**Results for crystals of space group Imm2 that contain phosphorus, bulk modulus and formation energy**

Calculated here with PET-MAD-S 1.6 in UPET: bulk modulus and formation energy of 13 crystals of space group Imm2 that contain phosphorus, one row per crystal.

\begin{tabular}{lrr}
\hline
crystal & bulk modulus (GPa) & formation energy (eV/atom) \\
\hline
TaNb5P6 & 170 & -1.0942 \\
Nb2AsP & 163 & -0.9437 \\
Al3Ga2As2P3 & 73 & -0.5995 \\
Al5SbP4 & 72 & -0.5977 \\
Al6InAs6P & 68 & -0.5881 \\
AlGa4P5 & 79 & -0.5639 \\
Ga3AsP2 & 72 & -0.4896 \\
Al3SbAsP & 64 & -0.4861 \\
Ga5As4P & 65 & -0.4551 \\
In5AsP4 & 63 & -0.3742 \\
AlGaBP3 & 101 & -0.3696 \\
Al5Sb4P & 55 & -0.3207 \\
Ga4InSb3P2 & 56 & -0.2762 \\
\hline
\end{tabular}

Of all entries, TaNb5P6 comes out with the highest bulk modulus (170 GPa) and Al5Sb4P with the lowest bulk modulus (55 GPa). There is a general tendency for a higher bulk modulus to come with a lower formation energy. Not every pair follows the tendency. The bulk modulus of AlGaBP3 is higher than that of Al6InAs6P (101 GPa versus 68 GPa), while its formation energy of -0.3696 eV/atom is higher than the -0.5881 eV/atom of Al6InAs6P.